## Results for crystals that contain germanium: elastic constant C11, maximum zone-centre phonon frequency without LO shift and elastic constant C44

This table covers 18 crystals that contain germanium. For each of them it gives the elastic constant C11, maximum zone-centre phonon frequency without LO shift and elastic constant C44. The values come from SevenNet-0 calculations run in SevenNet 0.13.0.

| crystal | structure | C11 (GPa) | max. phonon at Γ, no LO shift (cm⁻¹) | C44 (GPa) |
|---|---|---|---|---|
| BaIn2AuGe | I4mm | 47.0 | 132 | 8 |
| Ge11C | P3m1 | 71.0 | 537 | 21 |
| Mn3ZnGe2 | P6/mmm | 76.1 | 301 | 52 |
| GePb4C3 | P-43m | 85.6 | 385 | 15 |
| Co3Pt2Si3Ge2 | P3m1 | 87.3 | 344 | 27 |
| Sc2GeTe4 | I-4m2 | 87.4 | 175 | 14 |
| Cd4SiGeO8 | I-4 | 94.0 | 841 | 33 |
| TiSi3Ge4 | P-43m | 96.3 | 328 | 11 |
| CdGeSe2 | P4/mmm | 98.2 | 133 | 25 |
| Si5Ge6C | P3m1 | 102.2 | 533 | 34 |
| ZrSi5Ge3C3 | P3m1 | 140.6 | 805 | 19 |
| GeSn4C3 | P-43m | 141.9 | 530 | 40 |
| ThCo2Ge2 | P4/nmm | 176.5 | 226 | 33 |
| Hf3Co3SiGe2 | P-6 | 213.5 | 320 | 67 |
| Ti3Pt3Si2Ge | P-6 | 236.2 | 366 | 25 |
| GeO2 | P4_2/mnm | 257.3 | 776 | 117 |
| Ge5SnN8 | F-43m | 269.1 | 822 | 141 |
| Zr3Ge3N8 | R-3m | 323.8 | 807 | 69 |

Ge5SnN8 has the highest elastic constant C44 of the table, 141 GPa. BaIn2AuGe has the lowest, 8 GPa. The table shows a tendency. A higher elastic constant C44 usually comes with a higher elastic constant C11. Mn3ZnGe2 does not fit this pattern when set beside ZrSi5Ge3C3. Its elastic constant C44 is higher, 52 GPa against 19 GPa. Its elastic constant C11 is lower, 76.1 GPa against 140.6 GPa.